In this exercise we work with 14 crystals with the spinel structure, whose lattice parameter a and density were computed at the PET-MAD-S 1.6 level in UPET.

```
crystal    a (Å)  density (g/cm³)
MgSc2S4   10.662            2.657
Na2WS4    11.061            3.515
Al2CdS4   10.300            3.581
LiTi2O4    8.366            3.781
In2CuS4   10.526            4.801
Mg2SnO4    8.573            4.877
CoNi2S4    9.321            4.995
Co2NiS4    9.296            5.041
CdAl2O4    8.378            5.204
In2HgS4   10.931            5.680
Ge2SiN4    8.046            5.849
In2CdSe4  11.421            5.867
ZrHf2N4    9.044            9.056
Hf2SiN4    8.606            9.193
```

If the crystals are sorted by density, the lattice parameter a column does not follow in any clear way. Among the crystals, 3 contain indium. Their mean lattice parameter a is 10.959 Å, while that of the others is 9.241 Å. For Ge2SiN4 the density is 5.849 g/cm³, for In2CdSe4 it is 5.867 g/cm³, nearly equal. Their lattice parameter a, however, is 8.046 Å and 11.421 Å respectively.